### Point defects in crystals that contain palladium, maximum shift of a host atom and outward shift of the neighbours

The table below lists 10 point defects in crystals that contain palladium with their maximum shift of a host atom and outward shift of the neighbours. All values were calculated with PBEsol in the unnamed plane-wave code.

\begin{tabular}{lrrrr}
\hline
crystal & crystal structure & defect & max. shift of a host atom (Å) & mean outward shift of neighbours (Å) \\
\hline
La2ZnPd2Sn & Pc & La-on-Zn antisite, cell of 24 atoms & 0.757 & -0.07 \\
PdPtGe2 & P2\_1 & Pt-on-Ge antisite (7-fold site), cell of 32 atoms & 0.569 & 0.13 \\
TiPdGe & P-62m & Ti vacancy, cell of 26 atoms & 0.561 & 0.01 \\
Cu2PdO4 & I4\_1/a & O vacancy (site 1 of 2), cell of 27 atoms & 0.335 & -0.02 \\
NiPdGe & P4/nmm & Pd-on-Ge antisite, cell of 24 atoms & 0.265 & 0.09 \\
Pd2Te3 & R-3 & Pd vacancy (8-fold site), cell of 39 atoms & 0.221 & -0.11 \\
LuPd3 & Cu3Au type & Lu-on-Pd antisite, cell of 32 atoms & 0.190 & 0.05 \\
Ta2PdSe5 & – & Pd-on-Se antisite (next to 3 Ta), sheet, cell of 32 atoms & 0.170 & 0.02 \\
PdPt3Si2Ge2 & Pm & Ge-on-Pd antisite, cell of 32 atoms & 0.165 & 0.04 \\
NiPd2PtSi4 & Pm & Pd-on-Pt antisite (site 2 of 2), cell of 32 atoms & 0.024 & -0.01 \\
\hline
\end{tabular}

The largest outward shift of the neighbours in the table belongs to the Pt-on-Ge antisite in PdPtGe2, with 0.13 Å, and the smallest to the Pd vacancy in Pd2Te3, with -0.11 Å. Knowing the maximum shift of a host atom of a crystal here does not tell you much about its outward shift of the neighbours. The mean outward shift of the neighbours is 0.07 Å for the 4 crystals that contain germanium and -0.02 Å for all others.